We calculated the gap between filled and empty levels and maximum shift of a host atom of 19 oxygen interstitials with rev-vdW-DF2, using VASP. The values are collected below.

| crystal | crystal structure | defect | gap between filled and empty levels (eV) | max. shift of a host atom (Å) |
|---|---|---|---|---|
| Ge2Sb2Te5 | P-3m1 | O interstitial, cell of 37 atoms | 0.470 | 0.66 |
| BN | P-6m2 | O interstitial, cell of 37 atoms | 3.148 | 0.22 |
| PtSnSe3S | Pm | O interstitial, cell of 25 atoms | 0.257 | 0.38 |
| BP | P-6m2 | O interstitial, cell of 37 atoms | 0.547 | 0.21 |
| NbReW2S8 | Pmm2 | O interstitial, cell of 25 atoms | 0.601 | 0.11 |
| MoTe2 | P6_3/mmc | O interstitial, cell of 25 atoms | 0.420 | 0.09 |
| ReNCl4 | I4 | O interstitial, cell of 25 atoms | 0.718 | 1.03 |
| AlBN2 | Cm | O interstitial, cell of 33 atoms | 2.187 | 0.73 |
| Sc2Ge2Te5 | P-3m1 | O interstitial, cell of 37 atoms | 0.000 | 1.27 |
| TiSnSeS3 | P3m1 | O interstitial, cell of 37 atoms | 0.069 | 0.71 |
| Te | P3_221 | O interstitial, cell of 28 atoms | 0.069 | 0.42 |
| GeSnO2 | P4/nmm | O interstitial, cell of 33 atoms | 1.284 | 0.31 |
| C | P6_3/mmc | O interstitial, cell of 37 atoms | 0.000 | 0.21 |
| ZrHfS4 | P-3m1 | O interstitial, cell of 25 atoms | 0.824 | 0.91 |
| CrClO | Pmmn | O interstitial, cell of 25 atoms | 0.679 | 0.98 |
| GeSb2Se4 | R3m | O interstitial, cell of 29 atoms | 0.187 | 0.52 |
| HgGeSb2Te5 | P3m1 | O interstitial, cell of 37 atoms | 0.000 | 0.45 |
| BiBrO | P4/nmm | O interstitial, cell of 25 atoms | 2.028 | 0.81 |
| PdSeS | Pca2_1 | O interstitial, cell of 25 atoms | 0.000 | 0.46 |

The O interstitial in Sc2Ge2Te5 has the largest maximum shift of a host atom, at 1.27 Å. The O interstitial in MoTe2 has the smallest, at 0.09 Å. In this set, the maximum shift of a host atom does not follow the gap between filled and empty levels in any clear way.